The table reports transverse speed of sound, density, Poisson's ratio and longitudinal speed of sound for 15 crystals that contain aluminium. These values were not measured but calculated, with r2SCAN in the unnamed plane-wave code.

```
crystal              transverse speed of sound (km/s)  density (g/cm³)  Poisson's ratio  longitudinal speed of sound (km/s)
HfAl2W3C2 (P3m1)                                 3.21           12.099            0.245                                5.53
Al2CdTe4 (P-42m)                                 1.89            4.878            0.281                                3.43
Al3CoNiRu (P4mm)                                 4.22            6.819            0.241                                7.23
AlGa2In3P6 (P31m)                                3.16            4.194            0.268                                5.60
Al3Cu (P4/mmm)                                   3.85            4.107            0.259                                6.75
TiAlRhRu (P4mm)                                  3.68            8.321            0.282                                6.67
AlGaSbP (P222_1)                                 3.14            4.228            0.245                                5.41
Al5AsN4 (I-4)                                    5.21            3.606            0.255                                9.08
Nb6AlIr (Pm-3)                                   3.19            9.381            0.294                                5.91
Zr3Al (Pm-3n)                                    2.95            5.861            0.284                                5.36
AlGaAu (R-3m)                                    1.93            8.863            0.361                                4.14
Al3CuP2S2 (P-4m2)                                3.88            2.889            0.290                                7.13
ErAl2 (cubic Laves)                              3.34            6.232            0.173                                5.31
KNaAl2Te4 (I422)                                 1.77            4.172            0.256                                3.09
Al3CuP2Te2 (P-4m2)                               3.00            4.038            0.284                                5.46
```

No clear relation between longitudinal speed of sound and density is apparent in this table. The highest density in the table is found for HfAl2W3C2 (12.099 g/cm³), and the lowest density for Al3CuP2S2 (2.889 g/cm³).